# The density of states near the Fermi level, formation energy and volume per atom of crystals of four elements

For 6 crystals of four elements, the density of states near the Fermi level, formation energy and volume per atom were calculated with BEEF-vdW in VASP, and the results are collected in the following table.

```
crystal,structure,DOS within 0.2 eV of the Fermi level (states/eV per atom),formation energy (eV/atom),volume per atom (Å³)
AlAgPbTe4,I-4,0.2,-0.197,36.5
TaW2CN2,Cm,0.3,-0.454,10.6
NbW2CN2,Cm,0.3,-0.468,10.6
TaNbVN3,P-6,0.3,-1.003,10.8
HfTaVN3,P-6,0.3,-1.041,11.2
HfTi3CN3,Pm-3m,0.4,-1.492,10.4
```

The values of the formation energy extend from -1.492 eV/atom, obtained for HfTi3CN3, up to -0.197 eV/atom, obtained for AlAgPbTe4. The formation energy tends to be lower where the density of states near the Fermi level is higher.